### Calculated band gap and electron affinity for films that contain phosphorus

We calculated band gap and electron affinity for 14 films that contain phosphorus. The runs used LDA in VASP. Results are in the table. Geometry relaxation was done with a different method, r2SCAN, before these calculations.

```
crystal           crystal structure    film  band gap (eV)  electron affinity (eV)
B2PN(11-20)                     R3m   7.2 Å           0.18                   5.088
Ga3As2P(100)                  I-4m2   6.0 Å           0.21                   5.103
HgP4(010)                    P2_1/c  15.6 Å           0.45                   4.695
Al4SbAsP2(11-20)                R3m  10.1 Å           0.45                   4.728
In3AsP2(010)                   Imm2  18.9 Å           0.52                   4.674
Ga5AsP3N(100)                  Imm2   3.8 Å           0.55                   4.676
Al2SbP(11-20)                  P3m1  14.3 Å           0.66                   4.261
Al3GaP2N2(11-20)               P3m1   8.7 Å           0.92                   4.367
Ga2PN(11-20)                    R3m   7.0 Å           0.95                   4.562
Al4As3P(010)                     Cm   6.0 Å           1.08                   4.654
AlGa3PN3(010)                    Cm   8.3 Å           1.19                   4.125
AlGa3InP5(11-20)                R3m   7.8 Å           1.24                   4.370
Al4GaAsP4(11-20)                R3m   3.9 Å           2.08                   3.981
BiPO4(001)                     Cmcm  14.4 Å           3.73                   3.762
```

The trend is negative. Crystals whose band gap is larger usually show a smaller electron affinity. An exception: Al4As3P(010) has a larger band gap than Al2SbP(11-20) (1.08 eV, 0.66 eV), but a larger electron affinity (4.654 eV, 4.261 eV).